The values in the table were not taken from experiment but calculated with AM05 in VASP: they gave the band gap, volume per atom, Debye temperature and density of 9 crystals that contain phosphorus.

```
crystal,band gap (eV),volume per atom (Å³),elastic Debye temperature (K),density (g/cm³)
B3PN2 (I-4m2),1.09,7.6,1452.0,3.3
B3PN2 (Imm2),0.43,7.6,1449.3,3.3
TiPN3 (Amm2),0.54,12.7,653.6,3.2
TiP (rock salt),0.00,14.9,603.7,4.4
HfPN3 (Amm2),0.81,14.2,467.7,5.9
GaP (wurtzite),1.34,20.1,434.0,4.2
LaP (rock salt),0.00,26.8,326.3,5.3
In3Sb2P (Imm2),0.00,31.5,220.5,5.4
In4Sb3P (P-43m),0.00,32.4,214.1,5.5
```

When the crystals were compared by volume per atom and by Debye temperature, a larger volume per atom was mostly matched by a lower Debye temperature. This did not hold for TiP and HfPN3. Although the volume per atom was larger for TiP (14.9 Å³) than for HfPN3 (14.2 Å³), the Debye temperature of TiP (603.7 K) was higher than that of HfPN3 (467.7 K).